**Calculated values of density and volume per atom for crystals of space group Cmmm**

The table lists 11 crystals of space group Cmmm together with their density and volume per atom, calculated with PBEsol in Quantum ESPRESSO 7.5. The column of mean atomic masses does not derive from the calculations. It follows from the composition given by the formula.

| crystal | density (g/cm³) | volume per atom (Å³) | mean atomic mass (u) |
|---|---|---|---|
| ZrHfN | 10.20 | 15.40 | 95 |
| NiCu | 9.38 | 10.82 | 61 |
| NbWO4 | 8.32 | 11.33 | 57 |
| TaNb3O8 | 6.97 | 11.66 | 49 |
| TaAsSe4 | 6.58 | 24.05 | 95 |
| ScZrCo4Si4 | 6.10 | 13.17 | 48 |
| Sn4SeS3 | 5.56 | 24.26 | 81 |
| TlBiI4 | 5.53 | 46.05 | 153 |
| NbMnO4 | 5.27 | 11.13 | 35 |
| ScTi3C4 | 4.72 | 10.41 | 30 |
| Al2Cu | 4.56 | 14.27 | 39 |

With respect to the volume per atom, the extremes are TlBiI4 at 46.05 Å³ and ScTi3C4 at 10.41 Å³. A larger volume per atom goes, as a rule, with a higher mean atomic mass. A counterexample is provided by Al2Cu and NiCu. The volume per atom is 14.27 Å³ for Al2Cu and 10.82 Å³ for NiCu, so that of Al2Cu is larger. The mean atomic mass is 39 u for Al2Cu and 61 u for NiCu, so that of Al2Cu is lower.